This table contains calculated net spin moment per atom, mean nearest-neighbour distance and density for 9 crystals that contain oxygen. Method: PBEsol+U. Code: SIESTA. The mean atomic mass is fixed by the formula and does not depend on the calculations.

| crystal | structure | net moment per atom (μB) | mean atomic mass (u) | mean nearest-neighbour distance (Å) | density (g/cm³) |
|---|---|---|---|---|---|
| CoSO4 | Cmcm | 0.50 | 25.83 | 1.589 | 3.897 |
| TiMnO3 | R3c | 1.00 | 30.16 | 1.944 | 4.643 |
| Ti2MnNiO6 | R3 | 0.70 | 30.54 | 1.930 | 4.831 |
| NiO | rock salt | 1.00 | 37.35 | 2.092 | 6.769 |
| NiO | R-3m | 0.00 | 37.35 | 2.086 | 6.831 |
| Sr2LuFeO6 | Fm-3m | 0.30 | 50.20 | 2.072 | 6.638 |
| Sr2NiWO6 | I4/m | 0.20 | 51.38 | 2.069 | 6.978 |
| Ba2NiWO6 | Fm-3m | 0.20 | 61.32 | 2.130 | 7.834 |
| NiPbBi2O6 | R3 | 0.20 | 77.98 | 2.144 | 9.352 |

A larger net spin moment per atom mostly goes with a lower density in these crystals. A deviation: NiO (rock salt) has net spin moment per atom 1.00 μB and density 6.769 g/cm³, while CoSO4 has net spin moment per atom 0.50 μB and density 3.897 g/cm³. Although the net spin moment per atom of NiO (rock salt) is larger, its density is higher. A further exception is Ba2NiWO6. Its net spin moment per atom of 0.20 μB is larger than the 0.00 μB of NiO (R-3m), yet its density of 7.834 g/cm³ is higher than the 6.831 g/cm³ of NiO (R-3m).